**Calculated interlayer binding energy, mean nearest-neighbour distance and layer spacing for sheets that contain sulfur**

The table lists interlayer binding energy, mean nearest-neighbour distance and layer spacing for 12 sheets that contain sulfur, calculated at the r2SCAN+D3(BJ) level with GPAW 26.7.0.

\begin{tabular}{lrrrr}
\hline
crystal & form & binding energy of the two layers (J/m²) & mean nearest-neighbour distance (Å) & layer spacing (Å) \\
\hline
GaS & turned 180°, S over a hollow & 0.25 & 2.3364 & 7.79 \\
Al2SeS & parallel, Se over a hollow & 0.24 & 2.3777 & 8.09 \\
GeSeS & turned 180°, Se over Se & 0.30 & 2.4639 & 6.00 \\
TaS2 & parallel, S over a hollow & 0.42 & 2.4678 & 6.13 \\
GaInSeS & turned 180°, Se over In & 0.25 & 2.4912 & 8.15 \\
MoTeS & parallel, Te over a hollow & 0.45 & 2.5180 & 6.57 \\
WTeS & parallel, S over W & 0.45 & 2.5202 & 6.62 \\
In2SeS & parallel, S over Se & 0.15 & 2.5814 & 9.04 \\
HfSeS & parallel, Se over S & 0.21 & 2.5846 & 6.65 \\
SnSeS & turned 180°, S over S & 0.27 & 2.6250 & 6.14 \\
Bi2S3 & parallel, S over S & 0.17 & 2.7725 & 10.22 \\
Bi2Te2S & parallel, Te over Te & 0.18 & 3.0125 & 11.05 \\
\hline
\end{tabular}

The mean interlayer binding energy is 0.36 J/m² for the 3 crystals that contain tellurium and 0.25 J/m² for all others. The layer spacing tends to run against the interlayer binding energy: a higher interlayer binding energy usually comes with a smaller layer spacing. Compare GaInSeS with HfSeS: the interlayer binding energy is 0.25 J/m² against 0.21 J/m², while the layer spacing is 8.15 Å against 6.65 Å, so the layer spacing of GaInSeS is larger despite its higher interlayer binding energy.